**Young's modulus and longitudinal speed of sound of crystals of space group P1**

For 12 crystals of space group P1, the Young's modulus and longitudinal speed of sound were calculated with SevenNet-l3i5 in SevenNet 0.13.0 and are given in the table.

| crystal | Young's modulus (GPa) | longitudinal speed of sound (km/s) |
|---|---|---|
| Si16GeC3 | 115.3 | 7.66 |
| Al3Ga3PN5 | 184.6 | 7.45 |
| ScGaSiGeO7 | 146.1 | 7.04 |
| ZrTiSi2N4O2 | 104.7 | 7.01 |
| YSc2In2N5 | 226.9 | 6.84 |
| Zr3HfO8 | 216.0 | 6.62 |
| NaLi3B4O8 | 61.9 | 6.37 |
| GaInP2N4O2 | 132.1 | 6.34 |
| CsAlSiO4 | 71.9 | 4.94 |
| Al2GaInSbN3 | 66.0 | 4.32 |
| Ga2In2SbN3 | 36.4 | 3.15 |
| La9Pd4Pt2 | 14.5 | 2.55 |

Most crystals with a higher longitudinal speed of sound also show a higher Young's modulus. Compared with YSc2In2N5, Si16GeC3 goes against the tendency. Its longitudinal speed of sound is higher (7.66 km/s against 6.84 km/s), but its Young's modulus is lower (115.3 GPa against 226.9 GPa).

Another exception concerns ScGaSiGeO7 and Zr3HfO8. The longitudinal speed of sound of ScGaSiGeO7 is higher (7.04 km/s against 6.62 km/s), but its Young's modulus is lower (146.1 GPa against 216.0 GPa for Zr3HfO8). Of all entries, YSc2In2N5 has the highest Young's modulus (226.9 GPa) and La9Pd4Pt2 the lowest Young's modulus (14.5 GPa).